Table of formation energy, band gap, effective electron mass and mean nearest-neighbour distance for crystals of four elements

We ran revTPSS calculations in VASP 6.6.1 for 10 crystals of four elements, and the table gives their formation energy, band gap, effective electron mass and mean nearest-neighbour distance.

| crystal | formation energy (eV/atom) | band gap (eV) | electron mass (mₑ) | mean nearest-neighbour distance (Å) |
|---|---|---|---|---|
| AlIn2BO6 (R32) | −1.991 | 2.243 | 0.31 | 1.67 |
| Al2GaBN4 (I-42m) | −0.999 | 2.998 | 0.39 | 1.73 |
| Th2SiGeO8 (I-4m2) | −3.096 | 4.559 | 0.64 | 1.82 |
| Li2TiTeO6 (R3) | −2.032 | 2.533 | 0.99 | 1.93 |
| LaLuAl2O6 (P-3m1) | −3.170 | 3.342 | 0.38 | 1.94 |
| LaYAl2O6 (Imm2) | −3.395 | 4.090 | 0.72 | 1.99 |
| BaAl2SnO6 (I-42m) | −2.440 | 0.749 | 0.23 | 2.03 |
| MgCdSnO3 (Pmm2) | −1.512 | 0.564 | 0.38 | 2.03 |
| Al4SbAsP2 (Pm) | −0.370 | 0.557 | 0.30 | 2.42 |
| Al2Ga2InSb5 (Cm) | −0.075 | 0.618 | 0.04 | 2.68 |

The band gap ranges from 0.557 eV for Al4SbAsP2 up to 4.559 eV for Th2SiGeO8. In most pairs, the crystal with the higher formation energy has the smaller band gap. Compare Al2GaBN4 with BaAl2SnO6. With −0.999 eV/atom, Al2GaBN4 has a higher formation energy than BaAl2SnO6 (−2.440 eV/atom), and still its band gap of 2.998 eV is larger than that of BaAl2SnO6, which is 0.749 eV.